Calculated band gap and bulk modulus for crystals of space group P2/m

This table covers 6 crystals of space group P2/m. For each, the band gap and bulk modulus were computed with PBEsol. VASP 6.6.1 was used.

```
crystal    band gap (eV)  bulk modulus (GPa)
YScAlInN4          1.401              197.62
LiAg2              0.000               67.85
PtSnO4             0.463              193.90
Al5Co              0.000              111.19
Al3Cu2Ag           0.000              114.83
ScAlIn2N4          0.927              203.01
```

When the crystals are compared, a higher bulk modulus is usually matched by a larger band gap. One exception is ScAlIn2N4 compared with YScAlInN4: ScAlIn2N4 has the higher bulk modulus of the two (203.01 GPa against 197.62 GPa), yet its band gap is smaller (0.927 eV against 1.401 eV). Nearly equal bulk modulus does not mean equal band gap here. YScAlInN4 has 197.62 GPa and 1.401 eV. PtSnO4 has 193.90 GPa and 0.463 eV.